### Yttrium vacancies: calculated maximum shift of a host atom, defect formation energy, maximum gap near the Fermi level and outward shift of the neighbours

What follows is a table of 15 yttrium vacancies together with their maximum shift of a host atom, defect formation energy, maximum gap near the Fermi level and outward shift of the neighbours, each value calculated with PBEsol in VASP 6.6.1.

```
crystal	crystal structure	defect	max. shift of a host atom (Å)	defect formation energy (eV)	max. gap near the Fermi level (eV)	mean outward shift of neighbours (Å)
Y3Au3Sb4	I-43d	Y vacancy, cell of 39 atoms	0.1	4.383	0.46	-0.02
YScGaInN4	P2/m	Y vacancy, cell of 31 atoms	0.3	8.113	0.48	0.10
Y2Sc2InN5	C2/m	Y vacancy, cell of 29 atoms	0.2	8.900	1.33	0.15
YHSe	P-6m2	Y vacancy, cell of 23 atoms	0.1	9.057	1.44	0.06
Y3Sc2InN6	P2/m	Y vacancy (site 1 of 2), cell of 23 atoms	0.1	9.201	0.82	0.11
YAl2InN4	P3m1	Y vacancy, +3% biaxial strain in the (0001) plane, cell of 31 atoms	1.1	9.280	0.55	0.26
LaYAl2O6	R32	Y vacancy, cell of 39 atoms	0.2	12.137	4.56	0.24
Y2ScAlO6	R-3	Y vacancy, cell of 39 atoms	0.4	12.297	4.44	0.22
YSc3O6	R3	Y vacancy, cell of 39 atoms	0.3	12.511	4.04	0.28
La2LuY3O9	P3m1	Y vacancy (site 3 of 3), cell of 44 atoms	0.8	12.698	3.99	0.26
YAlO3	Imma	Y vacancy, cell of 39 atoms	0.2	12.826	4.51	0.16
YClO	P4/nmm	Y vacancy, cell of 23 atoms	0.2	13.557	4.29	0.16
Y2TeO6	R-3	Y vacancy, cell of 35 atoms	0.4	13.783	2.52	0.27
YNbO4	P2/c	Y vacancy, cell of 23 atoms	0.3	14.774	2.69	0.17
YVO4	I4_1/amd	Y vacancy, cell of 35 atoms	0.2	15.934	2.82	0.09
```

Among all entries, the Y vacancy in YSc3O6 shows the largest outward shift of the neighbours and the Y vacancy in Y3Au3Sb4 the smallest outward shift of the neighbours, with values of 0.28 Å and -0.02 Å respectively. For most pairs of crystals in the table, the one whose maximum shift of a host atom is larger also has the larger outward shift of the neighbours.

One exception is the Y vacancy in YScGaInN4 compared with the Y vacancy in LaYAl2O6. Although the maximum shift of a host atom of the Y vacancy in YScGaInN4 is larger, at 0.3 Å against 0.2 Å, its outward shift of the neighbours of 0.10 Å is smaller than the 0.24 Å of the Y vacancy in LaYAl2O6. Averaged over the 9 crystals that contain oxygen, the outward shift of the neighbours is 0.21 Å. For the rest of the table the mean is 0.11 Å. Here the defects carry no charge, and their energies are stated relative to exchanging atoms with the pure elements.